## Volume per atom and density of crystals that contain magnesium

Here we list volume per atom and density for 10 crystals that contain magnesium. The calculations used PBEsol and were run in VASP 6.6.1. The column for mean atomic mass is taken from the formula. No calculation was needed for it.

```
crystal,structure,volume per atom (Å³),density (g/cm³),mean atomic mass (u)
MgPt2O3,P-3m1,10.9,11.7,77.1
MgPbO2,P4/mmm,13.2,8.3,65.9
MgTi2,P-62m,18.0,3.7,40.0
Mg7ZnS8,P1,22.1,2.3,30.7
MgSc2Se4,spinel,24.4,4.2,61.4
MgPb2Se3,P-3m1,25.7,7.3,112.6
MgSe,zinc blende,26.2,3.3,51.6
Ca3Mg,Cu3Au type,35.3,1.7,36.1
CsMg3,Pmm2,36.0,2.4,51.5
Ca3Mg,P-6m2,36.5,1.6,36.1
```

Among these crystals, the volume per atom of Ca3Mg (P-6m2) is largest, at 36.5 Å³. The volume per atom of MgPt2O3 is smallest, at 10.9 Å³. Sorting by density roughly reverses the order by volume per atom. Crystals with a higher density mostly have a smaller volume per atom. The trend does not hold for MgPb2Se3 and MgTi2. Density: 7.3 g/cm³ for MgPb2Se3, 3.7 g/cm³ for MgTi2. Volume per atom: 25.7 Å³ for MgPb2Se3, 18.0 Å³ for MgTi2. So MgPb2Se3 has the higher density, but its volume per atom is larger. Why is MgPb2Se3 denser than MgTi2? Not because of packing, since MgPb2Se3 has the larger volume per atom. Its atoms are heavier on average, 112.6 u against 40.0 u. That accounts for the difference. MgSe and Mg7ZnS8 are another exception. MgSe has the higher density (3.3 g/cm³ against 2.3 g/cm³), but its volume per atom is larger: 26.2 Å³ against 22.1 Å³. Density is mean atomic mass divided by volume per atom. MgSe has the larger volume per atom. But its mean atomic mass is 51.6 u, while that of Mg7ZnS8 is 30.7 u. The heavier atoms make MgSe the denser crystal.